This table covers 8 crystals that contain cadmium. Its columns give the volume per atom and minimum direct gap. The numbers come from vdW-DF-cx calculations run in SIESTA 5.4.2. The average atomic mass is given for reference. It follows from the formula of each crystal.

```
crystal  structure  volume per atom (Å³)  mean atomic mass (u)  minimum direct gap (eV)
CdHgS2          Cm                25.656                  94.3                     0.35
Cd6Se5S       P3m1                28.464                  91.8                     0.68
ZnCdSeS       P3m1                23.565                  72.2                     0.78
In2CdO4     spinel                14.237                  58.0                     0.97
CdS         P6_3mc                24.798                  72.2                     1.23
CdZnS2          Cm                22.438                  60.5                     1.54
Zn2CdS3       P3m1                21.597                  56.6                     1.57
CdZnS2       P-4m2                22.001                  60.5                     1.57
```

Some crystals contain zinc. There are 4 of them. On average, their minimum direct gap is 1.36 eV. For the others, the average is 0.81 eV. Now compare the minimum direct gap with the mean atomic mass. Crystals with a larger minimum direct gap mostly have a lower mean atomic mass. This is a tendency, not a strict rule. Not every crystal follows this trend. Compare CdZnS2 (Cm) with In2CdO4. CdZnS2 (Cm) has the larger minimum direct gap of the two, 1.54 eV against 0.97 eV. Yet its mean atomic mass is higher, 60.5 u against 58.0 u.